# Table of volume per atom, band gap, density and formation energy for crystals of two elements

For 11 crystals of two elements, the volume per atom, band gap, density and formation energy were calculated with r2SCAN+D3(BJ)-ATM using the unnamed plane-wave code and are given below.

| crystal | structure | volume per atom (Å³) | band gap (eV) | density (g/cm³) | formation energy (eV/atom) |
|---|---|---|---|---|---|
| SrCl2 | Pnnm | 32.01 | 6.07 | 2.7 | -2.86 |
| Th2Tl | I4/mcm | 30.85 | 0.00 | 12.0 | -0.17 |
| HgSe | wurtzite | 29.21 | 0.00 | 7.9 | -0.24 |
| ThSn | CsCl type | 28.84 | 0.00 | 10.1 | -0.44 |
| GaS | zinc blende | 24.40 | 0.00 | 3.5 | -0.24 |
| GaS | R-3m | 21.74 | 2.03 | 3.9 | -0.83 |
| C5Cl4 | P2_1/c | 18.26 | 2.33 | 2.0 | -0.09 |
| MoS2 | R3m | 18.11 | 1.04 | 4.9 | -1.06 |
| Sn3N4 | I-43d | 14.71 | 0.60 | 6.6 | 0.17 |
| Al4C3 | R-3m | 11.36 | 1.70 | 3.0 | -0.27 |
| H4C5 | P2_1/c | 9.31 | 3.22 | 1.3 | -0.07 |

Crystals with a larger band gap tend to have a lower density. An exception is formed by Sn3N4 and GaS (zinc blende): Sn3N4 has the larger band gap (0.60 eV against 0.00 eV), yet its density is higher (6.6 g/cm³ against 3.5 g/cm³).